This table holds calculated net spin moment per atom and band gap for 11 crystals of three elements. The method was PBE+U, and the program was VASP. The crystal structures were relaxed beforehand with PBE.

| crystal | structure | net moment per atom (μB) | band gap (eV) |
|---|---|---|---|
| CdFeO2 | I4_122 | 1.0 | 0.000 |
| SrRuO3 | cubic perovskite | 0.4 | 0.000 |
| KFeTe2 | C2/c | 0.0 | 0.546 |
| SrEuS2 | P4/mmm | 1.8 | 0.719 |
| MnCdTe2 | Pmn2_1 | 1.2 | 0.874 |
| MgCuO2 | Pmn2_1 | 0.3 | 1.298 |
| BaFe2S4 | I4/m | 0.0 | 1.390 |
| LiCrF4 | I4_1/amd | 0.5 | 2.073 |
| Mn3ZnF8 | P2/m | 1.2 | 2.599 |
| Na6MnCl8 | Fm-3m | 0.3 | 4.287 |
| Li6MnCl8 | Fm-3m | 0.3 | 4.782 |

Across these crystals, net spin moment per atom and band gap appear unrelated.